Listed below are the defect formation energy and maximum shift of a host atom of 15 point defects in crystals that contain boron, as calculated using PBEsol and the VASP code.

```
crystal	crystal structure	defect	defect formation energy (eV)	max. shift of a host atom (Å)
Ga3InB2P6	P3m1	P vacancy (site 1 of 6), cell of 35 atoms	2.439	0.67
InBAsP	P3m1	In vacancy, cell of 35 atoms	0.443	0.56
Al4GaB3P8	Cm	P vacancy (site 1 of 6), cell of 31 atoms	2.022	0.51
B4C	R-3m	C vacancy (2-fold site), cell of 29 atoms	0.472	0.25
GaPbBO4	Pnma	Ga vacancy, cell of 27 atoms	9.426	0.50
CsB3C5	Amm2	Cs interstitial, cell of 37 atoms	-1.244	1.18
HfB2	P6/mmm	H interstitial, cell of 25 atoms	1.598	0.05
Al2B3PN4	Cm	N vacancy (next to 4 B), cell of 29 atoms	4.684	0.34
Ga3B2As5	R3m	B interstitial, cell of 31 atoms	2.517	0.94
AlBAs2	I2_12_12_1	As vacancy (site 3 of 3), cell of 31 atoms	2.899	0.58
B2PN	Cm	N interstitial, cell of 37 atoms	2.351	0.48
B3SbAs2	P3m1	As vacancy (site 1 of 2), cell of 23 atoms	4.336	0.92
MoB	Cmcm	O interstitial, cell of 29 atoms	2.994	0.29
HfTiBN	R3m	Ti vacancy, cell of 27 atoms	4.652	0.90
Sc2BC2	I4/mmm	C vacancy, cell of 24 atoms	1.673	0.21
```

Of all entries, the Cs interstitial in CsB3C5 shows the largest maximum shift of a host atom, 1.18 Å, and the H interstitial in HfB2 the smallest, 0.05 Å. No clear relation between the maximum shift of a host atom and the defect formation energy is apparent in these data. Defect energies are reported for neutral defects, with the pure elements as the reservoirs for the exchanged atoms.